Below are 9 crystals of three elements. Their elastic constant C12, density and shear modulus come from PET-OMat-S calculations run in UPET 0.3.1.

\begin{tabular}{lrrr}
\hline
crystal & C12 (GPa) & density (g/cm³) & shear modulus (GPa) \\
\hline
Zn5NiO6 (P3m1) & 116 & 5.390 & 34.2 \\
ZnCd2Te3 (I-4m2) & 18 & 5.481 & 15.4 \\
Fe2NiO3 (I4/mmm) & 102 & 5.909 & 42.6 \\
Mg2CdBi2 (P-3m1) & 42 & 6.481 & 5.2 \\
LiNi2Sn (Heusler) & 110 & 7.513 & 22.3 \\
LaNdBi2 (R-3m) & 27 & 8.136 & 23.1 \\
TiNbCo6 (P4/mmm) & 160 & 8.727 & 102.7 \\
LuGa2Ni2 (I4/mmm) & 103 & 9.046 & 26.9 \\
MgTaHg6 (P-6m2) & 57 & 13.560 & 15.5 \\
\hline
\end{tabular}

The shear modulus ranges from 5.2 GPa for Mg2CdBi2 up to 102.7 GPa for TiNbCo6. In most cases a crystal whose elastic constant C12 is higher than another's also has a shear modulus that is higher. One case against the tendency: LiNi2Sn has an elastic constant C12 of 110 GPa and Fe2NiO3 one of 102 GPa, but the shear modulus of LiNi2Sn (22.3 GPa) is lower than that of Fe2NiO3 (42.6 GPa).